Crystals of space group Cmmm: shear modulus and formation energy

The table lists shear modulus and formation energy for 6 crystals of space group Cmmm. All values are calculated with MACE-MPA-0+D3(BJ) in MACE 0.3.16.

| crystal | shear modulus (GPa) | formation energy (eV/atom) |
|---|---|---|
| K2PtI2Br2 | 7.53 | -1.2557 |
| ZrTeO4 | 56.78 | -2.2862 |
| SnTeO4 | 57.45 | -1.4719 |
| GeTeO4 | 59.82 | -1.3797 |
| Lu3NbO7 | 92.20 | -3.5103 |
| Al2TeO6 | 113.53 | -2.3307 |

On the whole, the higher the formation energy, the lower the shear modulus. Against the trend, GeTeO4 has a higher formation energy than ZrTeO4, -1.3797 eV/atom against -2.2862 eV/atom, while its shear modulus of 59.82 GPa is higher than the 56.78 GPa of ZrTeO4. Similar formation energy, different shear modulus: ZrTeO4 has -2.2862 eV/atom and 56.78 GPa, Al2TeO6 has -2.3307 eV/atom and 113.53 GPa. K2PtI2Br2 tops the table in formation energy with -1.2557 eV/atom, and Lu3NbO7 comes last with -3.5103 eV/atom.